## Summary of maximum zone-centre phonon frequency without LO shift and transverse speed of sound in crystals of space group C2 that contain germanium

Below are 12 crystals of space group C2 that contain germanium with their maximum zone-centre phonon frequency without LO shift and transverse speed of sound, all computed at the PET-OMAD-S level using UPET 0.3.1.

| crystal | max. phonon at Γ, no LO shift (cm⁻¹) | transverse speed of sound (km/s) |
|---|---|---|
| NaLiGe2 | 410.22 | 1.83 |
| TaSi5Ge6 | 384.66 | 2.38 |
| SiGe4Sn | 356.89 | 2.39 |
| Si5Ge6Pb | 391.48 | 2.74 |
| Ge3Sn3N8 | 791.17 | 2.82 |
| Hf2SiGe3 | 309.00 | 2.90 |
| Ta2SiGe3 | 348.44 | 3.14 |
| TiTaSi3Ge | 394.90 | 3.90 |
| TiMoSi2Ge2 | 385.55 | 3.96 |
| Si11Ge | 500.86 | 4.37 |
| TiNbSi3Ge | 389.62 | 4.38 |
| Si3GeSnC3 | 790.12 | 4.53 |

For these crystals, knowing the transverse speed of sound says little about the maximum zone-centre phonon frequency without LO shift. Taken as a group, the 3 crystals that contain tin have a mean maximum zone-centre phonon frequency without LO shift of 646.06 cm⁻¹, while the others have one of 390.53 cm⁻¹. The highest maximum zone-centre phonon frequency without LO shift in the table belongs to Ge3Sn3N8 (791.17 cm⁻¹), the lowest to Hf2SiGe3 (309.00 cm⁻¹).